Listed below are the lattice parameter c, mean nearest-neighbour distance and minimum optical phonon frequency of 13 crystals of space group Cmc2_1. The values were calculated with UPET at the PET-OMat-S+D3(BJ) level.

```
crystal	c (Å)	mean nearest-neighbour distance (Å)	min. optical phonon at Γ (cm⁻¹)
ScIn2N3	5.619	2.120	98
Zn2CdO3	5.393	2.024	72
In2BN3	5.022	1.783	106
GaIn2Sb3	7.425	2.715	30
GaInS3	6.161	2.341	40
In2O3	5.424	2.119	39
In2Te3	7.136	2.835	25
ScHS2	5.077	1.949	92
Li2GeO3	4.876	1.810	148
In2S3	6.375	2.492	42
GaIn2P3	6.647	2.422	56
In3BN4	5.118	1.855	74
In2Se3	6.663	2.625	31
```

A larger lattice parameter c is generally accompanied by a lower minimum optical phonon frequency, although the trend is not strict. An exception is provided by GaIn2P3 and In2O3: GaIn2P3 has the larger lattice parameter c (6.647 Å against 5.424 Å), yet its minimum optical phonon frequency is higher (56 cm⁻¹ against 39 cm⁻¹). When the crystals are divided according to whether they contain indium, mean minimum optical phonon frequencies of 54 cm⁻¹ (for the 10 that do) and 104 cm⁻¹ (for the others) are obtained. The minimum optical phonon frequencies range from 25 cm⁻¹ for In2Te3 to 148 cm⁻¹ for Li2GeO3.